### Crystals of two elements: volume per atom, density and band gap

The table lists volume per atom, density and band gap for 15 crystals of two elements, calculated with BLYP in VASP. Mean atomic mass is taken from the formula alone.

| crystal | volume per atom (Å³) | density (g/cm³) | band gap (eV) | mean atomic mass (u) |
|---|---|---|---|---|
| HfC (rock salt) | 13.0 | 12.19 | 0.00 | 95 |
| AgRh (WC type) | 16.9 | 10.37 | 0.00 | 105 |
| NiSb (NiAs type) | 19.0 | 7.89 | 0.00 | 90 |
| CdO (rock salt) | 14.2 | 7.49 | 0.00 | 64 |
| PbF2 (fluorite) | 18.6 | 7.31 | 4.47 | 82 |
| Ag2O (Pn-3m) | 19.7 | 6.52 | 0.00 | 77 |
| CdTe (zinc blende) | 38.9 | 5.12 | 0.32 | 120 |
| InAs (zinc blende) | 31.6 | 4.99 | 0.00 | 95 |
| SrTe (rock salt) | 39.9 | 4.48 | 2.00 | 108 |
| MgO (rock salt) | 9.7 | 3.45 | 4.62 | 20 |
| SiC (zinc blende) | 10.8 | 3.09 | 1.73 | 20 |
| KI (rock salt) | 49.5 | 2.79 | 3.74 | 83 |
| CaS (rock salt) | 24.2 | 2.48 | 2.54 | 36 |
| KF (rock salt) | 20.4 | 2.37 | 5.88 | 29 |
| Li2S (antifluorite) | 15.9 | 1.59 | 3.65 | 15 |

Density tends to be lower where band gap is larger. PbF2 and SiC go against this: PbF2 has the larger band gap (4.47 eV against 1.73 eV) but the higher density (7.31 g/cm³ against 3.09 g/cm³).